Maximum atomic spin moment and density of states near the Fermi level for a set of crystals that contain lithium

Calculations with PBE, carried out in VASP, provide the maximum atomic spin moment and density of states near the Fermi level of the 9 crystals that contain lithium listed in the table below. The mean atomic mass requires no calculation. It is obtained from the formula of each crystal.

```
crystal     structure  max. spin moment of an atom (μB)  mean atomic mass (u)  DOS within 0.2 eV of the Fermi level (states/eV per atom)
LiSmHg2       Heusler                             5.501                139.62                                                       2.44
LiGd2ZnIn2      P-6m2                             6.922                102.74                                                       0.73
Li2VTe2         P-4m2                             2.567                 64.00                                                       0.49
Li2CrCoP2       P-4m2                             1.697                 31.13                                                       0.32
LiTiPbH6        F-43m                             0.353                 29.78                                                       0.42
Li2VS2          P-4m2                             2.445                 25.79                                                       0.40
Li2MnFeO4       I-4m2                             3.755                 23.58                                                       0.46
LiMnC2O6          R32                             3.849                 18.19                                                       0.48
LiFeH4           Cmmm                             1.768                 11.14                                                       0.46
```

Among these crystals, the density of states near the Fermi level is highest for LiSmHg2 (2.44 states/eV per atom) and lowest for Li2CrCoP2 (0.32 states/eV per atom). The density of states near the Fermi level and the maximum atomic spin moment tend to increase together: crystals with a higher density of states near the Fermi level mostly show a larger maximum atomic spin moment. Compared with LiGd2ZnIn2, LiSmHg2 has the higher density of states near the Fermi level (2.44 states/eV per atom against 0.73 states/eV per atom) and nevertheless the smaller maximum atomic spin moment (5.501 μB against 6.922 μB), contrary to the tendency.